**Screening of crystals that contain zinc: density, static permittivity and refractive index**

The table below lists the density, static permittivity and refractive index of 17 crystals that contain zinc, calculated with PBEsol in VASP.

```
crystal    structure  density (g/cm³)  static relative permittivity  long-wavelength refractive index
MgZnIn4O8      F-43m            6.285                          10.2                               2.1
MgZnSeS           Cc            3.708                           8.2                               2.3
ZnCdC2O6         R-3            4.773                           9.8                               1.9
Mg2ZnS3        P-3m1            3.453                          23.4                               2.6
ZnGeN2        Pna2_1            6.085                          10.5                               2.5
ZnBeSe2        P-4m2            4.932                           9.1                               2.6
Zn4SeS3        P-43m            4.532                           9.3                               2.5
Zn8Se3S5        P3m1            4.676                           9.5                               2.6
MgZn2O3           R3            4.740                           8.3                               2.0
MgZnFeH6       F-43m            4.138                          36.6                               2.6
ZnBeSe2         P3m1            4.910                           8.8                               2.6
MgZn2Se3        Imm2            4.587                           9.2                               2.5
CaZn2SeS2       Imm2            3.742                           9.3                               2.4
ZnIn2S4        P-42m            4.295                          10.2                               2.5
Zn2GeO4       spinel            6.112                          12.5                               2.2
ZnBe3SeS3        R3m            3.445                           8.2                               2.4
Mg3ZnTe4       P-43m            4.208                           8.8                               2.5
```

No clear relation between density and static permittivity is apparent in this table. MgZnIn4O8 shows the highest density in the set, 6.285 g/cm³, while the lowest density, 3.445 g/cm³, is found for ZnBe3SeS3.

These calculations do not indicate whether each crystal can be produced. Some of the crystals considered exist only on paper.